Band gap and electron affinity of films with (11-20) faces, calculated values

Using the unnamed code at the r2SCAN level, I obtained the band gap and electron affinity of 10 films with (11-20) faces, as listed below.

| crystal | crystal structure | film | band gap (eV) | electron affinity (eV) |
|---|---|---|---|---|
| NaLiCl2(11-20) | R-3m | 9.4 Å | 5.45 | 1.238 |
| ZnCdTe2(11-20) | P3m1 | 11.0 Å | 2.06 | 3.483 |
| MgZnHgTe3(11-20) | P3m1 | 4.5 Å | 2.41 | 3.240 |
| NaAlO2(11-20) | R-3m | 7.2 Å | 3.53 | 1.556 |
| GaInAsN(11-20) | R3m | 5.7 Å | 0.52 | 4.663 |
| AlGa4As5(11-20) | R3m | 8.0 Å | 1.34 | 3.965 |
| AlGa2SbAs2(11-20) | P3m1 | 4.1 Å | 1.81 | 3.642 |
| GaBSb2(11-20) | R3m | 8.0 Å | 0.49 | 4.326 |
| CoAs2O6(11-20) | P-31m | 4.8 Å | 1.34 | 5.652 |
| Si3Sn(11-20) | R3m | 10.2 Å, H-capped | 1.21 | 3.512 |

The electron affinity ranges from 1.238 eV for NaLiCl2(11-20) up to 5.652 eV for CoAs2O6(11-20). In most cases, the crystal with the larger electron affinity has the smaller band gap. One counterexample is CoAs2O6(11-20) compared with GaBSb2(11-20). Its electron affinity is larger (5.652 eV versus 4.326 eV), while its band gap is larger (1.34 eV versus 0.49 eV). I average the electron affinity separately: 4.481 eV for the 4 crystals that contain arsenic, and 2.893 eV for the rest.